Each row is one of 10 selenium vacancies in crystals that contain selenium, with its calculated gap between filled and empty levels and outward shift of the neighbours. The method was PBEsol, and the program was GPAW.

<table>
<tr><th>crystal</th><th>crystal structure</th><th>defect</th><th>gap between filled and empty levels (eV)</th><th>mean outward shift of neighbours (Å)</th></tr>
<tr><td>Al2Se3</td><td>R3</td><td>Se vacancy (site 3 of 4), cell of 39 atoms</td><td>0.8</td><td>−0.280</td></tr>
<tr><td>MoSe2</td><td>–</td><td>Se vacancy, sheet, cell of 35 atoms</td><td>1.1</td><td>−0.026</td></tr>
<tr><td>ZnSe</td><td>wurtzite</td><td>Se vacancy, cell of 35 atoms</td><td>1.5</td><td>−0.314</td></tr>
<tr><td>GeSe</td><td>–</td><td>Se vacancy, sheet, cell of 35 atoms</td><td>0.5</td><td>−0.364</td></tr>
<tr><td>Cd2SeS</td><td>P3m1</td><td>Se vacancy, cell of 35 atoms</td><td>1.3</td><td>−0.288</td></tr>
<tr><td>TiSe2</td><td>–</td><td>Se vacancy, sheet, cell of 35 atoms</td><td>0.0</td><td>0.374</td></tr>
<tr><td>Ge3TeSeS</td><td>Cm</td><td>Se vacancy, cell of 23 atoms</td><td>0.2</td><td>−0.234</td></tr>
<tr><td>ZnHgTeSe</td><td>P2</td><td>Se vacancy (3-fold site), cell of 23 atoms</td><td>0.4</td><td>−0.106</td></tr>
<tr><td>Ge8TeSe6S</td><td>P1</td><td>Se vacancy (site 2 of 6), cell of 31 atoms</td><td>0.0</td><td>−0.074</td></tr>
<tr><td>HfSeS</td><td>–</td><td>Se vacancy (site 1 of 3), sheet, cell of 26 atoms</td><td>0.0</td><td>0.306</td></tr>
</table>

Crystals with a larger gap between filled and empty levels tend to have a smaller outward shift of the neighbours. The Se vacancy in MoSe2 breaks the tendency. With 1.1 eV, its gap between filled and empty levels is larger than the 0.2 eV of the Se vacancy in Ge3TeSeS. Its outward shift of the neighbours of −0.026 Å is larger than the −0.234 Å of the Se vacancy in Ge3TeSeS. The outward shift of the neighbours of the Se vacancy in TiSe2 is the largest here, at 0.374 Å. That of the Se vacancy in GeSe is the smallest, at −0.364 Å.